Here 10 crystals that contain gallium appear with their Young's modulus and maximum zone-centre phonon frequency without LO shift, each computed with PBE+D3(BJ) using VASP 6.6.1.

| crystal | structure | Young's modulus (GPa) | max. phonon at Γ, no LO shift (cm⁻¹) |
|---|---|---|---|
| GaSe | P6_3/mmc | 48 | 303.7 |
| GaIn3TeSe3 | Pm | 39 | 248.4 |
| AlGaSeS | P3m1 | 50 | 474.3 |
| GaAlSb2 | P-4m2 | 76 | 328.9 |
| Ga2TeSe | P3m1 | 44 | 286.6 |
| GaIn3Te4 | Pm | 37 | 233.7 |
| GaInS2 | Pm | 48 | 339.4 |
| GaIn3S4 | Pm | 45 | 325.3 |
| GaIn3Se4 | Pm | 40 | 253.6 |
| GaSe | R3m | 48 | 303.0 |

- Crystals with a higher Young's modulus mostly have a higher maximum zone-centre phonon frequency without LO shift as well.
- GaSe (R3m) and GaIn3S4 go against this tendency: GaSe (R3m) has the higher Young's modulus (48 GPa against 45 GPa), yet its maximum zone-centre phonon frequency without LO shift is lower (303.0 cm⁻¹ against 325.3 cm⁻¹).
- The 3 crystals that contain sulfur have a mean maximum zone-centre phonon frequency without LO shift of 379.7 cm⁻¹, the others one of 279.7 cm⁻¹.